The minimum optical phonon frequency, elastic constant C13, elastic constant C44 and formation energy of crystals of four elements

Using MACE-MPA-0 in MACE 0.3.16, we calculated the minimum optical phonon frequency, elastic constant C13, elastic constant C44 and formation energy of 11 crystals of four elements, and the results are collected in the table below.

| crystal | structure | min. optical phonon at Γ (cm⁻¹) | C13 (GPa) | C44 (GPa) | formation energy (eV/atom) |
|---|---|---|---|---|---|
| Al2In3As4P | R3m | 34.6 | 36 | 21 | −0.3217 |
| Cs2SiPbO4 | P-3m1 | −363.6 | 38 | 20 | −1.1300 |
| Y2Ni3SbCl | R3m | 59.3 | 46 | 17 | −0.5533 |
| NbSi4Ge4C | R3m | 32.9 | 58 | 17 | 0.2568 |
| In2AgAuO4 | P-6m2 | 39.1 | 77 | 20 | −1.1527 |
| TiTaAl3Co3 | R-3m | −67.0 | 77 | 52 | −0.2185 |
| Mn6InAuC2 | P4/mmm | 87.6 | 84 | 79 | −0.0538 |
| Ba2CaHf3O9 | P4/mmm | −131.0 | 85 | 72 | −3.4859 |
| MgZn8CdO10 | P3m1 | 27.7 | 89 | 30 | −1.6346 |
| Al5Ga2BN8 | P3m1 | 45.4 | 91 | 31 | −1.0576 |
| Ti5NbC3N3 | P3m1 | 103.2 | 159 | 197 | −1.2716 |

For elastic constant C13, Ti5NbC3N3 sits at the upper end of the table with 159 GPa and Al2In3As4P at the lower end with 36 GPa. As a loose trend, the elastic constant C44 is higher in those crystals whose elastic constant C13 is higher. The comparison of NbSi4Ge4C with Al2In3As4P goes against the trend. With 58 GPa to 36 GPa, NbSi4Ge4C has the higher elastic constant C13, but with 17 GPa to 21 GPa, its elastic constant C44 is the lower of the two. A mean elastic constant C13 of 100 GPa for the 3 crystals that contain carbon compares with 67 GPa for all the others. Some of the phonon frequencies in the table are listed as negative. These are imaginary frequencies, and they show that the structure is not stable as it stands.